## Transverse speed of sound, phonon-limited resistivity at 300 K, elastic constant C44 and longitudinal speed of sound across crystals of space group P3m1

The table below lists transverse speed of sound, phonon-limited resistivity at 300 K, elastic constant C44 and longitudinal speed of sound for 9 crystals of space group P3m1. All values were calculated with PBEsol in the unnamed code.

| crystal | transverse speed of sound (km/s) | resistivity from phonons at 300 K (μΩ cm) | C44 (GPa) | longitudinal speed of sound (km/s) |
|---|---|---|---|---|
| In3NiPd | 2.3 | 8.27 | 52.2 | 4.40 |
| AgRhIr2 | 2.6 | 8.46 | 63.4 | 4.92 |
| VW3CN3 | 3.9 | 37.75 | 170.7 | 6.94 |
| ZrHf2VN4 | 3.7 | 64.67 | 105.1 | 6.62 |
| Al3CoNiRu | 3.8 | 8.69 | 87.2 | 6.90 |
| Hf2TiCN2 | 4.0 | 16.98 | 201.5 | 6.74 |
| TaNbGe | 1.9 | 27.66 | 78.0 | 4.51 |
| Nb3VCN3 | 5.1 | 25.22 | 183.4 | 8.70 |
| NiRhRu2 | 3.4 | 12.02 | 99.8 | 6.34 |

The highest elastic constant C44 belongs to Hf2TiCN2, with 201.5 GPa. The lowest belongs to In3NiPd, with 52.2 GPa. Crystals with a higher transverse speed of sound mostly have a higher elastic constant C44 as well. It is a tendency, not a strict rule. In3NiPd and TaNbGe go against this. In3NiPd has the higher transverse speed of sound, 2.3 km/s against 1.9 km/s. Yet its elastic constant C44 is lower, 52.2 GPa against 78.0 GPa. 3 crystals in the table contain carbon. Their mean elastic constant C44 is 185.2 GPa, against 81.0 GPa for the others.

Keep in mind that these calculations say nothing about whether each crystal can actually be made. A few are known only on paper.